Table of mean nearest-neighbour distance and band gap for films that contain bromine

Below are calculated values of mean nearest-neighbour distance and band gap for 11 films that contain bromine. All calculations used PBEsol in GPAW.

```
crystal	crystal structure	film	mean nearest-neighbour distance (Å)	band gap (eV)
Si3Br(0001)	–	10 Å, H-capped, Br at the surface	2.2884	0.6
Cd3Br4F2(100)	I4/mmm	4.0 Å	2.3735	1.7
Ge2Sn2Br(0001)	–	14 Å, H-capped, Br at the surface	2.5090	0.0
Rb2CuBr2Cl2(001)	Cmce	3.6 Å	2.5600	0.6
NbSeBr(001)	F-43m	5.2 Å	2.5600	0.0
CsAuBr3(100)	I4/mmm	3.8 Å	2.6814	0.5
Na2Ag5Br7(110)	–	14 Å, Na at the surface	2.8126	1.2
Cs2SnBr6(111)	Fm-3m	18.7 Å	2.8771	1.4
PbBr2(100)	rutile	10.6 Å	2.9167	2.4
BaBr2(001)	Pnma	19.7 Å	3.2123	4.2
Cs3I2Br(100)	Cmmm	9.4 Å	3.7619	3.3
```

Crystals with a larger band gap mostly have a larger mean nearest-neighbour distance as well. The tendency does not hold for Cd3Br4F2(100) and CsAuBr3(100). Although Cd3Br4F2(100) has the larger band gap, 1.7 eV against 0.5 eV, its mean nearest-neighbour distance of 2.3735 Å is smaller than the 2.6814 Å of CsAuBr3(100).